Films that contain gold: mean nearest-neighbour distance, surface energy and density of states near the Fermi level

We report calculated mean nearest-neighbour distance, surface energy and density of states near the Fermi level for 16 films that contain gold. Calculations used PBE in VASP.

| crystal | crystal structure | film | mean nearest-neighbour distance (Å) | surface energy (J/m²) | DOS within 0.2 eV of the Fermi level (states/eV per atom) |
|---|---|---|---|---|---|
| AuSn4(001) | Ccce | 10.0 Å | 2.82 | 0.406 | 0.5 |
| AuSn(10-10) | NiAs type | 15.3 Å | 2.84 | 0.509 | 0.4 |
| Hf4CuAu(100) | C2/m | 11.4 Å | 2.84 | 2.649 | 1.6 |
| AgAu5(100) | C2/m | 21.5 Å | 2.92 | 0.676 | 0.3 |
| AuPd(100) | P4/nmm | 5.7 Å | 2.75 | 1.159 | 1.2 |
| Mg5Au(10-10) | R32 | 7.7 Å | 2.79 | 0.640 | 0.5 |
| InAuSb2(11-20) | R3m | 9.0 Å | 2.72 | 0.311 | 0.6 |
| CsNaAu2(110) | P4/mmm | 11.1 Å | 3.17 | 0.144 | 0.1 |
| CoAuAs2(10-10) | P-3m1 | 13.3 Å | 2.44 | 0.505 | 0.6 |
| TiCoAuMo(110) | P4mm | 9.0 Å | 2.53 | 1.755 | 1.2 |
| SrAu2(11-20) | P6/mmm | 7.2 Å | 2.93 | 0.704 | 0.3 |
| InAu(110) | P4/mmm | 13.4 Å | 2.98 | 0.311 | 0.4 |
| MnCo2Au(110) | Pmm2 | 4.3 Å | 2.42 | 1.450 | 1.0 |
| MgAu(110) | CsCl type | 4.7 Å | 2.80 | 0.806 | 0.5 |
| AgAu(110) | P4/mmm | 6.2 Å | 2.89 | 0.872 | 0.3 |
| Ni2AuSn(110) | Heusler | 8.8 Å | 2.64 | 0.973 | 0.7 |

The data show a general trend of mean nearest-neighbour distance falling with increasing density of states near the Fermi level. For Hf4CuAu(100) and InAuSb2(11-20) the trend does not hold: Hf4CuAu(100) has the higher density of states near the Fermi level (1.6 states/eV per atom, 0.6 states/eV per atom for InAuSb2(11-20)), and its mean nearest-neighbour distance of 2.84 Å is larger than the 2.72 Å of InAuSb2(11-20). Another exception concerns AuPd(100) and CoAuAs2(10-10). Although AuPd(100) has the higher density of states near the Fermi level of the two (1.2 states/eV per atom against 0.6 states/eV per atom), the mean nearest-neighbour distance of AuPd(100) is larger (2.75 Å against 2.44 Å).